This table gives formation energy and band gap for 9 crystals that contain bismuth. Calculations done in VASP 6.6.1 at the rev-vdW-DF2 level. The mean atomic mass column comes from the formula, not from the calculations.

```
crystal,structure,mean atomic mass (u),formation energy (eV/atom),band gap (eV)
GaGe3BiTe6,R3m,114.7,-0.13,0.0
Bi4Te5Se,R-3m,155.3,-0.26,0.2
Bi5SbTe4S5,Cm,122.5,-0.32,0.3
ScGe2BiTe5,R3m,115.2,-0.42,0.0
InBi3S6,R3m,93.4,-0.51,0.7
AuBiCl4,Cmmm,91.3,-0.70,0.8
Bi2Sb2O3,R-3m,101.4,-0.75,0.0
Ge2BiSbO5,P3m1,61.8,-0.98,0.0
MnBiO3,R3c,62.4,-1.61,0.0
```

GaGe3BiTe6 has the highest formation energy in the table, −0.13 eV/atom. MnBiO3 has the lowest, −1.61 eV/atom. Where the mean atomic mass is higher, the formation energy is mostly higher as well. Bi5SbTe4S5 is an exception with respect to GaGe3BiTe6. Its mean atomic mass is higher (122.5 u against 114.7 u), but its formation energy is lower (−0.32 eV/atom against −0.13 eV/atom). The 3 crystals that contain oxygen average −1.11 eV/atom in formation energy. The others average −0.39 eV/atom.